The table lists 15 point defects in crystals that contain silicon with their maximum gap near the Fermi level and outward shift of the neighbours. Every value comes from my PBEsol calculations in the unnamed code.

```
crystal	crystal structure	defect	max. gap near the Fermi level (eV)	mean outward shift of neighbours (Å)
SiGeO4	Cmmm	O vacancy (next to 2 Ge and 1 Si), −1.5% biaxial strain in the (001) plane, cell of 23 atoms	2.18	-0.09
Ge2SiN4	Cc	Si-on-Ge antisite (site 2 of 2), cell of 28 atoms	2.58	-0.09
MgZnSi2N4	Pc	Zn-on-Mg antisite, cell of 32 atoms	3.41	-0.03
Si2Ge	Cm	Ge-on-Si antisite (site 2 of 8), cell of 24 atoms	0.38	0.03
Si2GeSnO8	Imm2	O vacancy (site 3 of 4), cell of 35 atoms	2.02	0.07
HfSi4GeN8	Pm	Ge-on-Si antisite (site 2 of 4), cell of 42 atoms	2.76	0.09
Mg4Si2GeSnN8	P1	Mg vacancy (site 2 of 4), cell of 31 atoms	2.14	0.09
SiGe3Sn2N8	R3m	Sn-on-Ge antisite, cell of 28 atoms	1.38	0.09
SiS2	I-42d	S-on-Si antisite, cell of 24 atoms	0.88	0.11
Ti2Pt2SiGe	P-4m2	Pt-on-Ge antisite, −0.75% biaxial strain in the (001) plane, cell of 48 atoms	0.43	0.13
ZrHfSi2O8	I-4m2	Zr vacancy, cell of 47 atoms	4.43	0.14
HfSiO4	I4_1/a	Hf-on-Si antisite, cell of 24 atoms	4.69	0.26
ZnSiN2	R3m	Zn-on-N antisite (next to 3 Si and 1 Zn), cell of 28 atoms	0.56	0.27
TiSiN2O	Cc	Si vacancy, cell of 29 atoms	1.26	0.31
HfSi4C5	I-4	Si-on-C antisite (next to 1 Hf and 3 Si), cell of 40 atoms	0.95	0.35
```

The O vacancy in SiGeO4 and the Mg vacancy in Mg4Si2GeSnN8 have nearly the same maximum gap near the Fermi level (2.18 eV and 2.14 eV), but their outward shifts of the neighbours differ clearly: -0.09 Å and 0.09 Å. Maximum gap near the Fermi level and outward shift of the neighbours don't seem to be connected here in any obvious way. If I take only the 8 crystals that contain germanium, the outward shift of the neighbours averages 0.04 Å. The others average 0.20 Å.